## Calculated change in volume per atom and density of states near the Fermi level of point defects in crystals that contain oxygen

Below are the change in volume per atom and density of states near the Fermi level of 13 point defects in crystals that contain oxygen. All values come from calculations with PBEsol in VASP 6.6.1.

| crystal | crystal structure | defect | change in volume (%) | DOS within 0.4 eV of the Fermi level (states/eV per atom) |
|---|---|---|---|---|
| Ba3ZnRu2O9 | P-3m1 | Re-doped, cell of 30 atoms | 0.9 | 0.47 |
| TiPO4 | Cmcm | 16.7% Ge | 1.8 | 0.22 |
| VO2 | P4_2/mnm | Sb-doped, cell of 24 atoms | 3.4 | 0.47 |
| LiInO | P4/mmm | Zn-doped, −1.5% biaxial strain in the (001) plane, cell of 24 atoms | 0.4 | 0.17 |
| Li3Ti4O8 | C2/m | 25% Hf | 4.6 | 0.26 |
| NaCdO2 | R-3m | 14.3% Mn | −2.7 | 0.54 |
| GaCuSn2O6 | R3 | Pb-doped, cell of 40 atoms | 3.5 | 0.60 |
| TiVO4 | P-42_1m | Bi-doped, cell of 24 atoms | 7.2 | 0.32 |
| IrO2 | Pa-3 | 6.25% F | 1.0 | 0.59 |
| Ir3RuO8 | Cmmm | 12.5% F | 2.2 | 0.47 |
| ZrTaPb2O6 | P4/mmm | 16.7% N | −0.2 | 0.00 |
| CoPdSO | R3m | N-doped, cell of 28 atoms | −0.4 | 0.57 |
| Ti2CO | R-3m | F-doped, cell of 28 atoms | 1.3 | 0.42 |

The highest density of states near the Fermi level in the table belongs to Pb-doped GaCuSn2O6 (0.60 states/eV per atom), the lowest to ZrTaPb2O6 with 16.7% N (0.00 states/eV per atom). The density of states near the Fermi level gives no clear indication of the change in volume per atom here.